We collect here the density, volume per atom and formation energy of 16 crystals of space group R3m. PBEsol calculations in VASP 6.6.1 provide every value.

```json
[
  {"crystal": "Al4Ga3Sb5As2", "density (g/cm³)": 4.66, "volume per atom (Å³)": 27.37, "formation energy (eV/atom)": -0.1386},
  {"crystal": "Mg5TeSe2S2", "density (g/cm³)": 3.02, "volume per atom (Å³)": 25.92, "formation energy (eV/atom)": -1.1877},
  {"crystal": "Al3GaInP5", "density (g/cm³)": 3.27, "volume per atom (Å³)": 21.33, "formation energy (eV/atom)": -0.4459},
  {"crystal": "Sb3As4P", "density (g/cm³)": 6.04, "volume per atom (Å³)": 23.90, "formation energy (eV/atom)": 0.0399},
  {"crystal": "Si3C7", "density (g/cm³)": 3.24, "volume per atom (Å³)": 8.63, "formation energy (eV/atom)": 0.3452},
  {"crystal": "AlCuNCl", "density (g/cm³)": 3.73, "volume per atom (Å³)": 15.57, "formation energy (eV/atom)": -0.0766},
  {"crystal": "Al5Sb2P3", "density (g/cm³)": 3.30, "volume per atom (Å³)": 23.74, "formation energy (eV/atom)": -0.3074},
  {"crystal": "GeSe", "density (g/cm³)": 5.76, "volume per atom (Å³)": 21.87, "formation energy (eV/atom)": -0.2460},
  {"crystal": "Ge3Sn2Pb2C", "density (g/cm³)": 6.84, "volume per atom (Å³)": 26.76, "formation energy (eV/atom)": 0.5255},
  {"crystal": "Co3PtRh", "density (g/cm³)": 12.86, "volume per atom (Å³)": 12.26, "formation energy (eV/atom)": 0.0748},
  {"crystal": "LaLuCO", "density (g/cm³)": 8.86, "volume per atom (Å³)": 16.02, "formation energy (eV/atom)": -1.5967},
  {"crystal": "CaAg4SbP", "density (g/cm³)": 7.50, "volume per atom (Å³)": 19.73, "formation energy (eV/atom)": -0.2673},
  {"crystal": "AlGa2BSb4", "density (g/cm³)": 5.30, "volume per atom (Å³)": 26.03, "formation energy (eV/atom)": 0.1292},
  {"crystal": "In7AsP6", "density (g/cm³)": 4.90, "volume per atom (Å³)": 25.79, "formation energy (eV/atom)": -0.1984},
  {"crystal": "Sc2Al2InN5", "density (g/cm³)": 5.29, "volume per atom (Å³)": 10.33, "formation energy (eV/atom)": -1.2594},
  {"crystal": "Zr2Nb2VN5", "density (g/cm³)": 7.68, "volume per atom (Å³)": 10.58, "formation energy (eV/atom)": -1.4843}
]
```

- The density ranges from 3.02 g/cm³ for Mg5TeSe2S2 to 12.86 g/cm³ for Co3PtRh.
- The density varies from crystal to crystal without any evident link to the volume per atom.
- A crystal's density is its mean atomic mass over its volume per atom. For masses in u and volumes in Å³, the factor 1.6605 converts this ratio to g/cm³.
- The 6 crystals that contain aluminium have a mean density of 4.26 g/cm³, the others one of 6.67 g/cm³.

The calculations say nothing about whether each of these crystals can be made, and some remain purely on paper.